### Density and mean nearest-neighbour distance for crystals that contain titanium

I calculated the density and mean nearest-neighbour distance of 11 crystals that contain titanium with MACE-MPA-0, using MACE 0.3.16, and put the results in the table below. I didn't compute the mean atomic mass. It is simply worked out from the formula.

<table>
<tr><th>crystal</th><th>structure</th><th>mean atomic mass (u)</th><th>density (g/cm³)</th><th>mean nearest-neighbour distance (Å)</th></tr>
<tr><td>TiNbMo2</td><td>Heusler</td><td>83.17</td><td>8.340</td><td>2.781</td></tr>
<tr><td>TiCdNi</td><td>P-62m</td><td>72.99</td><td>7.705</td><td>2.661</td></tr>
<tr><td>Ti3TlC</td><td>Pm-3m</td><td>72.00</td><td>7.889</td><td>2.291</td></tr>
<tr><td>Ti3Cu4</td><td>I4/mmm</td><td>56.83</td><td>6.730</td><td>2.596</td></tr>
<tr><td>HfTi2V2N5</td><td>R3m</td><td>44.61</td><td>7.619</td><td>2.112</td></tr>
<tr><td>Ti6ZnAlC2</td><td>P4/mmm</td><td>40.36</td><td>4.740</td><td>2.238</td></tr>
<tr><td>Ti4AlSi3</td><td>Pm</td><td>37.84</td><td>4.149</td><td>2.491</td></tr>
<tr><td>HfTi3O8</td><td>I4/mmm</td><td>37.51</td><td>6.369</td><td>2.109</td></tr>
<tr><td>TiCrCN</td><td>Cm</td><td>31.47</td><td>5.972</td><td>2.015</td></tr>
<tr><td>RbLiTi4O8</td><td>F-43m</td><td>29.42</td><td>3.913</td><td>2.064</td></tr>
<tr><td>MgTi2O4</td><td>spinel</td><td>26.29</td><td>3.935</td><td>1.998</td></tr>
</table>

I see a tendency for a higher mean atomic mass to come with a higher density, with a few entries that don't follow it. One case that doesn't fit is Ti6ZnAlC2 compared with HfTi3O8. The mean atomic mass of Ti6ZnAlC2 is 40.36 u and that of HfTi3O8 is 37.51 u, but the density of Ti6ZnAlC2 (4.740 g/cm³) is lower than the 6.369 g/cm³ of HfTi3O8. The density of Ti6ZnAlC2 is lower than that of HfTi3O8 despite its heavier atoms, simply because the volume per atom of Ti6ZnAlC2 is 14.14 Å³, against 9.78 Å³ for HfTi3O8. Ti4AlSi3 and HfTi3O8 are a good example that a similar mean atomic mass doesn't mean a similar density. The mean atomic mass values are 37.84 u and 37.51 u, the density values 4.149 g/cm³ and 6.369 g/cm³.